**Results for crystals that contain sulfur: Poisson's ratio, elastic constant C13, density of states near the Fermi level and shear modulus**

Below are Poisson's ratio, elastic constant C13, density of states near the Fermi level and shear modulus for 6 crystals that contain sulfur, as obtained from calculations with PBEsol in GPAW 26.7.0.

| crystal | Poisson's ratio | C13 (GPa) | DOS within 0.2 eV of the Fermi level (states/eV per atom) | shear modulus (GPa) |
|---|---|---|---|---|
| BeAg2PbS4 (I-42m) | 0.382 | 62 | 0.4 | 17.09 |
| Pb3Se2S (P-3m1) | 0.265 | 44 | 0.3 | 31.22 |
| TaSF2 (P4/mmm) | 0.320 | 21 | 0.4 | 48.17 |
| Al2CS (R3m) | 0.249 | 36 | 0.1 | 59.38 |
| Ir3Sn2S2 (R-3m) | 0.290 | 76 | 0.4 | 66.47 |
| TaS (I4_1md) | 0.294 | 156 | 0.5 | 104.16 |

The density of states near the Fermi level ranges from 0.1 states/eV per atom for Al2CS to 0.5 states/eV per atom for TaS. Crystals with a higher density of states near the Fermi level tend to have a higher Poisson's ratio as well. TaS and BeAg2PbS4 do not follow this tendency. TaS has the higher density of states near the Fermi level (0.5 states/eV per atom against 0.4 states/eV per atom), but its Poisson's ratio is lower (0.294 against 0.382).